The formation energy and band gap of crystals that contain cadmium

The following table summarises the formation energy and band gap obtained so far for 16 crystals that contain cadmium. Every value comes from a calculation with PBE, run in GPAW 26.7.0.

```json
[
  {"crystal": "Cs2ZnCdBr3Cl3", "structure": "P3m1", "formation energy (eV/atom)": -1.445, "band gap (eV)": 3.312},
  {"crystal": "HfCdO3", "structure": "R32", "formation energy (eV/atom)": -2.433, "band gap (eV)": 2.277},
  {"crystal": "MgZnCdO3", "structure": "Cmc2_1", "formation energy (eV/atom)": -1.668, "band gap (eV)": 0.955},
  {"crystal": "Mg3Zn2Cd3S8", "structure": "C2/m", "formation energy (eV/atom)": -0.843, "band gap (eV)": 0.786},
  {"crystal": "Mg2ZnCd3O6", "structure": "Cm", "formation energy (eV/atom)": -1.591, "band gap (eV)": 0.723},
  {"crystal": "Cd6SeS5", "structure": "P3m1", "formation energy (eV/atom)": -0.651, "band gap (eV)": 0.695},
  {"crystal": "Cd2SiSnN4", "structure": "Pc", "formation energy (eV/atom)": -0.081, "band gap (eV)": 0.601},
  {"crystal": "Ca4Cd4AsP3Cl4", "structure": "P-6m2", "formation energy (eV/atom)": -1.067, "band gap (eV)": 0.221},
  {"crystal": "Zn2CdO3", "structure": "Imm2", "formation energy (eV/atom)": -1.261, "band gap (eV)": 0.160},
  {"crystal": "Cd2PCl", "structure": "P3m1", "formation energy (eV/atom)": -0.408, "band gap (eV)": 0.000},
  {"crystal": "Cd6Te3Se2S", "structure": "C2", "formation energy (eV/atom)": -0.369, "band gap (eV)": 0.000},
  {"crystal": "ZnCdSn2PbS5", "structure": "I4mm", "formation energy (eV/atom)": -0.442, "band gap (eV)": 0.000},
  {"crystal": "CdSn2Te3", "structure": "P-3m1", "formation energy (eV/atom)": -0.278, "band gap (eV)": 0.000},
  {"crystal": "CdCoSb4", "structure": "P2_1/c", "formation energy (eV/atom)": 0.019, "band gap (eV)": 0.000},
  {"crystal": "CdCo2O3", "structure": "C2/m", "formation energy (eV/atom)": -0.667, "band gap (eV)": 0.000},
  {"crystal": "Cd2TeSe", "structure": "R-3m", "formation energy (eV/atom)": -0.363, "band gap (eV)": 0.000}
]
```

- On the whole, crystals with a larger band gap tend to have a lower formation energy, although the trend is not without exceptions.
- This tendency does not hold everywhere. Cd2SiSnN4 has a larger band gap than CdCo2O3 (0.601 eV against 0.000 eV), yet its formation energy of −0.081 eV/atom is higher than the −0.667 eV/atom of CdCo2O3.
- The mean formation energy of the 5 crystals that contain oxygen is −1.524 eV/atom. The crystals that remain have a mean formation energy of −0.539 eV/atom.